### Summary of distance to the site's neighbours and density of states near the Fermi level for point defects in crystals that contain gold

The table below gives the calculated distance to the site's neighbours and density of states near the Fermi level of 8 point defects in crystals that contain gold, obtained with PBEsol in VASP.

| crystal | crystal structure | defect | mean distance to neighbours (Å) | DOS within 0.4 eV of the Fermi level (states/eV per atom) |
|---|---|---|---|---|
| BeAu | P2_13 | 25% In | 2.62 | 0.223 |
| LaAu2Si2 | I4/mmm | Sb-doped, −1% biaxial strain in the (001) plane, cell of 25 atoms | 2.76 | 0.253 |
| AuSn | NiAs type | 6.25% Al | 2.70 | 0.308 |
| CuAu2Sn3 | P6_3/mcm | 25% Ag | 2.78 | 0.359 |
| AuSn4 | Ccce | 25% Ag | 2.88 | 0.407 |
| ZnAu5Pt6 | P-6m2 | 6.67% Ag | 2.82 | 0.530 |
| TiAu2 | I4/mmm | 20% Ta | 2.81 | 0.674 |
| Co2AuSn | P-6m2 | 12.5% Pd | 2.56 | 1.139 |

Across these crystals, the distance to the site's neighbours shows no clear trend with the density of states near the Fermi level. Of these crystals, AuSn4 with 25% Ag has the largest distance to the site's neighbours, at 2.88 Å, whilst Co2AuSn with 12.5% Pd has the smallest distance to the site's neighbours, at 2.56 Å.